### Crystals of three elements, calculated minimum direct gap and effective electron mass

The table below lists the minimum direct gap and effective electron mass of 12 crystals of three elements, as calculated with PW91 in FLEUR. All calculations were performed on structures previously relaxed with PBE. The mean atomic mass is determined by the formula alone and does not come from the calculations.

```
crystal                     minimum direct gap (eV)  mean atomic mass (u)  electron mass (mₑ)
Sc3AlO6 (R3)                                  4.409                    26               2.536
LaAlO3 (cubic perovskite)                     3.648                    43               0.596
CsPbF3 (cubic perovskite)                     2.967                    79               0.449
CsPbCl3 (cubic perovskite)                    2.201                    89               0.287
ScIn3O6 (R3)                                  2.150                    49               0.265
CsPbBr3 (cubic perovskite)                    1.784                   116               0.227
CsPbI3 (cubic perovskite)                     1.491                   144               0.180
LiAg3Cl4 (C2/m)                               1.474                    59               0.311
CaPbTe2 (P4/mmm)                              1.089                   126               0.138
YIn2N3 (P-3m1)                                0.794                    60               0.117
CsCuF2 (R-3m)                                 0.479                    59               0.525
Lu3C2I (P-3m1)                                0.413                   113               0.278
```

The largest effective electron mass in the table is found for Sc3AlO6 (2.536 mₑ), the smallest for YIn2N3 (0.117 mₑ). A higher mean atomic mass tends to go with a smaller effective electron mass in this table. An exception is found in CsPbF3 and ScIn3O6: CsPbF3 has the higher mean atomic mass of the two (79 u against 49 u), yet its effective electron mass is larger than that of ScIn3O6 (0.449 mₑ against 0.265 mₑ). Along CsPbF3 0.449 mₑ, CsPbCl3 0.287 mₑ, CsPbBr3 0.227 mₑ, CsPbI3 0.180 mₑ, where only one element moves down its group, each step is accompanied by a fall in the effective electron mass. Taken together, the 3 crystals that contain oxygen give a mean effective electron mass of 1.132 mₑ, the remaining ones a mean of 0.279 mₑ.